# A look at germanium-doped crystals through their distance to the site's neighbours and change in volume per atom

For 17 germanium-doped crystals, we calculated the distance to the site's neighbours and change in volume per atom with PET-OMat-S, using UPET 0.3.1. The results are collected in the table that follows.

| crystal | crystal structure | defect | mean distance to neighbours (Å) | change in volume (%) |
|---|---|---|---|---|
| SnO2 | P4_2/mnm | Ge-doped, cell of 24 atoms | 1.967 | -2.82 |
| SrFe2P4O14 | P-1 | Ge-doped, cell of 42 atoms | 1.915 | -1.96 |
| Cu2ZnSnSe4 | I-42m | Ge-doped, cell of 32 atoms | 2.477 | -1.40 |
| Mg2CuAgAs2 | P-4m2 | Ge-doped, cell of 24 atoms | 2.751 | 0.07 |
| YAs | rock salt | Ge-doped, cell of 32 atoms | 2.922 | 0.11 |
| GaAlAs2 | I-4m2 | Ge-doped, cell of 32 atoms | 2.442 | 0.25 |
| ScAlO3 | R3c | Ge-doped, cell of 40 atoms | 1.937 | 0.45 |
| CaGa2As2 | R-3m | Ge-doped, cell of 35 atoms | 2.539 | 0.46 |
| GaAlSb2 | R3m | Ge-doped, cell of 28 atoms | 2.723 | 0.52 |
| MgSiO3 | C2/c | Ge-doped, cell of 60 atoms | 1.778 | 0.60 |
| AlAgS2 | I-42d | Ge-doped, cell of 32 atoms | 2.371 | 0.89 |
| FeNi3 | Cu3Au type | Ge-doped, cell of 32 atoms | 2.533 | 0.92 |
| FeSi | CsCl type | Ge-doped, cell of 32 atoms | 2.418 | 0.94 |
| Al2In4SbAs5 | Cm | Ge-doped, cell of 24 atoms | 2.615 | 1.22 |
| ZrSiO4 | I4_1/amd | Ge-doped, cell of 36 atoms | 1.747 | 1.33 |
| InB2N3 | Cmc2_1 | Ge-doped, cell of 48 atoms | 1.861 | 2.94 |
| LiTaO3 | R3c | Ge-doped, cell of 40 atoms | 2.306 | 3.27 |

Among these crystals, no consistent link between the change in volume per atom and the distance to the site's neighbours stands out. No crystal here exceeds Ge-doped LiTaO3 in change in volume per atom, which reaches 3.27 %, and none falls below Ge-doped SnO2, at -2.82 %.